This page collects 11 crystals that contain zirconium together with their mean nearest-neighbour distance, Young's modulus and bulk modulus, which we calculated with PET-MAD-S 1.6 using UPET.

```
crystal,mean nearest-neighbour distance (Å),Young's modulus (GPa),bulk modulus (GPa)
Zr2Hf2NbC3N2 (Imm2),2.28,390.27,229
ZrTa6C7 (C2/m),2.23,368.66,252
ZrHfNbN3 (P3m1),2.24,293.95,222
ZrTa3Si2 (Pmc2_1),2.60,259.94,162
ZrHf3SiCN2 (P1),2.20,249.59,162
ZrTi2TaSi8 (Amm2),2.51,230.84,136
Zr3HfSi4 (Pm),2.58,220.00,132
Zr2SiGe (Pmn2_1),2.63,190.73,122
Zr3HfRe8 (P3m1),2.74,84.41,152
Zr2Hf2SeS7 (Cm),2.56,71.59,45
Zr2PtSnS8 (C2/m),2.48,64.54,44
```

As a rule of thumb for this table, a higher Young's modulus goes along with a higher bulk modulus, though not in every case. The tendency does not hold for Zr3HfSi4 and Zr3HfRe8. Although the Young's modulus of Zr3HfSi4 is higher (220.00 GPa against 84.41 GPa), its bulk modulus is lower than that of Zr3HfRe8 (132 GPa against 152 GPa). Taken as a group, the 3 crystals that contain carbon have a mean bulk modulus of 214 GPa, the others one of 127 GPa.